## Calculated shear modulus, Debye temperature and elastic constant C44 for crystals that contain tin

Below are shear modulus, Debye temperature and elastic constant C44 of 11 crystals that contain tin. All values were calculated with SevenNet-0 using SevenNet 0.13.0.

| crystal | shear modulus (GPa) | elastic Debye temperature (K) | C44 (GPa) |
|---|---|---|---|
| Ba4HfSn3O12 (Im-3m) | 85.3 | 464.28 | 85.04 |
| Zn2SnF6 (P-62m) | 20.1 | 287.28 | 18.90 |
| SnTe (rock salt) | 26.5 | 213.15 | 16.10 |
| BaHfSnPbO6 (P4/mmm) | 82.1 | 423.61 | 72.02 |
| SnPb3Te4 (P4/mmm) | 21.4 | 171.93 | 12.12 |
| Ni2AuSn3 (P6_3/mmc) | 22.9 | 193.70 | 31.77 |
| Ca2TaSnO6 (P4/mmm) | 59.5 | 445.90 | 38.55 |
| MgAuSn (P6_3mc) | 8.1 | 118.14 | 13.49 |
| ZrNiSn (half-Heusler) | 30.1 | 247.91 | 24.77 |
| Si2Ge3Sn (I-4m2) | 18.9 | 237.38 | 18.43 |
| KSn2 (cubic Laves) | 10.9 | 159.66 | 14.37 |

Where the shear modulus is higher, the elastic constant C44 is usually higher too. Compare SnTe with Zn2SnF6: shear modulus 26.5 GPa and 20.1 GPa, elastic constant C44 16.10 GPa and 18.90 GPa. Here the higher shear modulus comes with the lower elastic constant C44. Mean shear modulus: 75.6 GPa for the 3 entries that contain oxygen, 19.9 GPa for the rest.